### Computed density of states near the Fermi level, longitudinal speed of sound, transverse speed of sound and Young's modulus of selected crystals that contain hafnium

For 13 crystals that contain hafnium, we calculated the density of states near the Fermi level, longitudinal speed of sound, transverse speed of sound and Young's modulus with PBEsol, using VASP 6.6.1, and collect the results in the following table.

```
crystal      structure  DOS within 0.2 eV of the Fermi level (states/eV per atom)  longitudinal speed of sound (km/s)  transverse speed of sound (km/s)  Young's modulus (GPa)
Zr3HfN4          Pm-3m                                                      0.322                                7.41                              4.28                 411.75
Hf2Ga           I4/mcm                                                      0.907                                4.20                              2.34                 173.25
HfWC2           P4/mmm                                                      0.349                                6.46                              3.83                 522.95
HfTi2C3           Immm                                                      0.150                                7.92                              4.78                 443.28
HfMoC2           P-3m1                                                      0.398                                6.76                              3.83                 394.91
HfTi2VN4          Pmm2                                                      0.533                                7.81                              4.31                 391.75
ZrHfC2           P-6m2                                                      0.138                                6.73                              3.92                 374.59
HfPt         CsCl type                                                      0.788                                3.73                              1.38                  94.16
HfRuSi    half-Heusler                                                      1.267                                4.74                              1.95                 101.91
Zr2HfC        P6_3/mmc                                                      0.529                                5.19                              2.99                 193.23
HfMoN2           P-3m1                                                      0.268                                7.08                              4.19                 507.99
HfVFe2         Heusler                                                      0.946                                5.09                              2.34                 161.12
Hf3MoN4           Cmmm                                                      0.261                                6.38                              3.67                 435.65
```

The density of states near the Fermi level ranges from 0.138 states/eV per atom for ZrHfC2 to 1.267 states/eV per atom for HfRuSi. Looking down the table, one sees that the Young's modulus mostly runs opposite to the density of states near the Fermi level: crystals with a higher density of states near the Fermi level usually have a lower Young's modulus. The trend does not hold for HfWC2 and ZrHfC2. Although HfWC2 has the higher density of states near the Fermi level of the two (0.349 states/eV per atom against 0.138 states/eV per atom), its Young's modulus is higher than that of ZrHfC2 (522.95 GPa against 374.59 GPa).